## Worked example: mean nearest-neighbour distance, formation energy and density for crystals that contain indium

This exercise uses calculated data for 19 crystals that contain indium. The table gives mean nearest-neighbour distance, formation energy and density, obtained with PBE in VASP 6.6.1. The mean atomic mass is not a calculated result. It follows directly from the chemical formula.

```
crystal        structure  mean nearest-neighbour distance (Å)  formation energy (eV/atom)  mean atomic mass (u)  density (g/cm³)
Mg5In2              C2/m                                 2.98                       -0.08                  50.2              3.6
LuInPt             P-62m                                 2.86                       -0.95                 161.6             12.6
AlIn3Sb4            Amm2                                 2.79                       -0.12                 107.3              5.1
Al2Ga5In3Sb10         Pm                                 2.72                       -0.13                  98.2              5.1
In4SbAs2P            R3m                                 2.67                       -0.18                  95.2              5.2
InNiCuSb              Pm                                 2.61                       -0.04                  89.7              8.4
Ga4In3As7            R3m                                 2.53                       -0.27                  82.0              5.2
Ga3InAs4           P-43m                                 2.52                       -0.30                  78.0              5.1
GaInCo2Cu2         P-6m2                                 2.45                        0.10                  71.6              8.7
In4As2PN              Cm                                 2.42                       -0.03                  81.8              5.4
In3P2N              P3m1                                 2.38                        0.02                  70.1              5.1
Nb2InCoS2             Pm                                 2.35                       -0.45                  70.6              7.0
Al3InSb3N            R3m                                 2.29                       -0.08                  71.9              4.7
ScAlInN3            C2/m                                 2.14                       -0.81                  38.1              5.7
InCuSn2O6             R3                                 2.06                       -1.35                  51.2              6.6
Sc2InBN4            Cmmm                                 2.04                       -0.42                  33.9              5.2
Mg2GaInO5       P6_3/mmc                                 2.00                       -2.17                  34.8              4.8
ZnIn4SiN6             Cm                                 1.96                       -0.14                  53.1              6.3
Al2InF9           P4/mmm                                 1.88                       -3.07                  28.3              3.3
```

Compare any two crystals in the table. In most cases, the one with the higher mean atomic mass also has the larger mean nearest-neighbour distance. An exception to the trend: In4As2PN has a higher mean atomic mass than Mg5In2 (81.8 u against 50.2 u), but a smaller mean nearest-neighbour distance (2.42 Å against 2.98 Å). Look at the column for the mean nearest-neighbour distance. Its largest entry, 2.98 Å, is that of Mg5In2. Its smallest entry, 1.88 Å, is that of Al2InF9. Take Mg5In2 (mean atomic mass 50.2 u) and InCuSn2O6 (mean atomic mass 51.2 u). These values are close. The mean nearest-neighbour distances, 2.98 Å and 2.06 Å, are not.